Calculated distance to the site's neighbours and substitution energy for manganese-doped crystals

The table lists the distance to the site's neighbours and substitution energy of 14 manganese-doped crystals, calculated with PET-OMat-S in UPET 0.3.1.

| crystal | crystal structure | defect | mean distance to neighbours (Å) | substitution energy (eV) |
|---|---|---|---|---|
| CoB | Pnma | Mn-doped, cell of 32 atoms | 2.1230 | 0.0 |
| CuInS2 | I-42d | Mn-doped, cell of 32 atoms | 2.4053 | 0.1 |
| Mo | bcc | Mn-doped, cell of 32 atoms | 2.7197 | 0.5 |
| SiGe | P-6m2 | Mn-doped, cell of 36 atoms | 2.4218 | 1.8 |
| HfTi2CN2 | Imm2 | Mn-doped, cell of 30 atoms | 2.2248 | 3.1 |
| V | bcc | Mn-doped, cell of 32 atoms | 2.5307 | −0.7 |
| ZrCo2Si2 | I4/mmm | Mn-doped, cell of 25 atoms | 2.2622 | 0.6 |
| HfIr3 | Cu3Au type | Mn-doped, cell of 32 atoms | 2.7272 | 2.9 |
| HfNi2Si2 | I4/mmm | Mn-doped, cell of 25 atoms | 2.2708 | 0.8 |
| TiW2CN2 | P-6m2 | Mn-doped, cell of 24 atoms | 2.1865 | 1.1 |
| TiVSi4 | Amm2 | Mn-doped, cell of 36 atoms | 2.5707 | 1.7 |
| MoB2 | R-3m | Mn-doped, cell of 24 atoms | 2.3099 | 0.7 |
| FeGe | P2_13 | Mn-doped, cell of 32 atoms | 2.6838 | −0.1 |
| TiTaC2 | R-3m | Mn-doped, cell of 28 atoms | 2.1615 | 2.9 |

The substitution energy ranges from −0.7 eV for Mn-doped V to 3.1 eV for Mn-doped HfTi2CN2. Sorting by the distance to the site's neighbours leaves the substitution energy without a clear pattern. Mn-doped Mo and Mn-doped HfIr3 have nearly the same distance to the site's neighbours, 2.7197 Å and 2.7272 Å, but clearly different substitution energies: 0.5 eV and 2.9 eV. Split by whether they contain carbon, the crystals differ in mean substitution energy: 2.4 eV for those 3, 0.8 eV for the others.

Defect energies are for neutral defects and for atoms exchanged with the pure elements.